### Heat capacity at 300 K, transverse speed of sound and bulk modulus across crystals that contain tin

These are calculated values, not measured ones: heat capacity at 300 K, transverse speed of sound and bulk modulus for 11 crystals that contain tin, computed with PET-OMAD-S using UPET.

```
crystal                isobaric heat capacity at 300 K (J/(K·mol of atoms))  transverse speed of sound (km/s)  bulk modulus (GPa)
MgSnO3 (R-3)                                                           19.2                              3.69               148.3
Pd3Sn (Cu3Au type)                                                     24.8                              2.34               169.2
LiMgRhSn (F-43m)                                                       23.1                              2.54                91.6
WSn3O8 (Immm)                                                          20.6                              3.15               145.9
LaSn2Pb (P4/mmm)                                                       25.1                              1.31                53.5
Mg4GeSn (P4/mmm)                                                       24.0                              2.88                44.7
BaSn (Cmcm)                                                            25.0                              1.46                26.4
SnPbSe2 (R-3m)                                                         26.0                              1.74                46.4
Hf4Ni4Ge3Sn (P-43m)                                                    23.7                              2.64               140.1
MgAuSn (half-Heusler)                                                  24.7                              1.90                72.0
K2HgSnTe4 (I-42m)                                                      25.2                              1.24                18.9
```

- Pd3Sn has the highest bulk modulus in the table at 169.2 GPa, and K2HgSnTe4 the lowest bulk modulus at 18.9 GPa.
- There is a tendency for the bulk modulus to be higher where the transverse speed of sound is higher.
- Compare Mg4GeSn with Pd3Sn: at 2.88 km/s against 2.34 km/s, the transverse speed of sound of Mg4GeSn is higher, while its bulk modulus of 44.7 GPa is lower than the 169.2 GPa of Pd3Sn.